Below are the elastic constant C33, minimum direct gap, shear modulus and minimum optical phonon frequency for 7 crystals of space group P3m1. I obtained every value from PBE+D3(BJ) calculations run in the unnamed code.

```json
[
  {"crystal": "AlGaTe2", "C33 (GPa)": 34, "minimum direct gap (eV)": 1.0, "shear modulus (GPa)": 17.0, "min. optical phonon at Γ (cm⁻¹)": 13},
  {"crystal": "HfSeS", "C33 (GPa)": 44, "minimum direct gap (eV)": 1.6, "shear modulus (GPa)": 27.1, "min. optical phonon at Γ (cm⁻¹)": 109},
  {"crystal": "Ga2In2TeSe3", "C33 (GPa)": 34, "minimum direct gap (eV)": 0.2, "shear modulus (GPa)": 16.3, "min. optical phonon at Γ (cm⁻¹)": 19},
  {"crystal": "In2SeS", "C33 (GPa)": 35, "minimum direct gap (eV)": 0.5, "shear modulus (GPa)": 15.6, "min. optical phonon at Γ (cm⁻¹)": 21},
  {"crystal": "CdPbI4", "C33 (GPa)": 21, "minimum direct gap (eV)": 2.2, "shear modulus (GPa)": 7.3, "min. optical phonon at Γ (cm⁻¹)": 16},
  {"crystal": "Ga3InSeS3", "C33 (GPa)": 38, "minimum direct gap (eV)": 1.1, "shear modulus (GPa)": 19.1, "min. optical phonon at Γ (cm⁻¹)": 21},
  {"crystal": "Ga4Te2SeS", "C33 (GPa)": 34, "minimum direct gap (eV)": 0.3, "shear modulus (GPa)": 17.4, "min. optical phonon at Γ (cm⁻¹)": 20}
]
```

I see a general tendency for a higher elastic constant C33 to go with a higher minimum optical phonon frequency. The trend does not hold for AlGaTe2 and CdPbI4. Although the elastic constant C33 of AlGaTe2 is higher (34 GPa compared with 21 GPa), its minimum optical phonon frequency of 13 cm⁻¹ is lower than the 16 cm⁻¹ of CdPbI4. HfSeS comes out with the highest elastic constant C33 in the table, 44 GPa, while the lowest elastic constant C33, 21 GPa, belongs to CdPbI4. Among the crystals that contain sulfur, 4 in all, the elastic constant C33 averages 38 GPa, against 30 GPa for the others.